Using UPET with PET-OMat-S, the volume per atom and density of 14 crystals of space group Imm2 that contain nickel were calculated, and they are listed in the following table. The mean atomic mass in the table is not a calculated result but follows directly from the formula.

| crystal | volume per atom (Å³) | mean atomic mass (u) | density (g/cm³) |
|---|---|---|---|
| Ni2PdPt2 | 13.805 | 122.79 | 14.771 |
| CoNi2Pt2 | 12.958 | 113.30 | 14.519 |
| CoNiPt | 12.566 | 104.24 | 13.774 |
| LaSmNi2Rh2 | 17.416 | 102.08 | 9.733 |
| NiCuRh | 12.393 | 75.05 | 10.056 |
| Mn3FeNiPd3 | 14.124 | 74.83 | 8.797 |
| Hf2CoNi2Si4 | 15.504 | 71.74 | 7.684 |
| V4Ni4N | 11.390 | 50.28 | 7.331 |
| AlNiCu | 12.069 | 49.74 | 6.844 |
| NiPdRuSi6 | 14.812 | 48.30 | 5.415 |
| CoNiPdSi6 | 13.964 | 43.62 | 5.187 |
| Al3CoNi | 13.336 | 39.71 | 4.945 |
| NiSi2P3 | 17.426 | 34.63 | 3.300 |
| Fe3NiB4 | 7.958 | 33.68 | 7.029 |

- The density ranges from 3.300 g/cm³ for NiSi2P3 to 14.771 g/cm³ for Ni2PdPt2.
- As a tendency, the density increases with the mean atomic mass, so crystals with a higher mean atomic mass mostly show a higher density.
- The tendency does not hold for CoNiPdSi6 and Fe3NiB4. Although the mean atomic mass of CoNiPdSi6 is higher (43.62 u against 33.68 u), its density is lower (5.187 g/cm³ against 7.029 g/cm³).
- The atoms of CoNiPdSi6 are heavier on average, yet CoNiPdSi6 is the less dense of the two. This is because they take up more room, with a volume per atom of 13.964 Å³ against 7.958 Å³ for Fe3NiB4.